Crystals of space group P4/mmm that contain molybdenum and their shear modulus, elastic constant C44 and density

For 13 crystals of space group P4/mmm that contain molybdenum, the shear modulus, elastic constant C44 and density were calculated with PBEsol, using the unnamed code, and the results are collected in the following table.

```
crystal    shear modulus (GPa)  C44 (GPa)  density (g/cm³)
ZrNbMo2N4                88.25      31.06            8.539
Ta5Mo3                   65.58      43.94           14.896
Li5MoAs2N                53.51      57.62            4.123
Ti2RuMo                  82.17      75.21            8.266
NbMo2                   100.02      79.04            9.870
AlMo3                    77.44      83.72            8.628
TaMo2                   107.91      90.56           12.910
Ta2WMo3                 114.54     100.13           14.365
Co2AgMo                  80.90     102.22           10.467
WMo3                    134.92     117.91           12.702
AlRu2Mo                 104.26     126.51            9.725
CoRuMo2                 128.52     161.28           10.865
Ru2WMo                  131.11     162.04           13.850
```

As the shear modulus increases, the elastic constant C44 mostly increases too. Not every pair follows this pattern. For ZrNbMo2N4 the shear modulus is 88.25 GPa and for AlMo3 it is 77.44 GPa, so ZrNbMo2N4 has the higher shear modulus, yet the elastic constant C44 of ZrNbMo2N4, 31.06 GPa, is lower than the 83.72 GPa of AlMo3. Comparing NbMo2 with Co2AgMo yields one more exception: the shear modulus is higher for NbMo2 (100.02 GPa) than for Co2AgMo (80.90 GPa), but the elastic constant C44 of NbMo2 (79.04 GPa) is lower than that of Co2AgMo (102.22 GPa). Of the crystals listed, Ru2WMo has the highest elastic constant C44, 162.04 GPa, and ZrNbMo2N4 the lowest, 31.06 GPa. A mean elastic constant C44 of 131.26 GPa is found for the 4 crystals that contain ruthenium, compared with 78.47 GPa for the rest.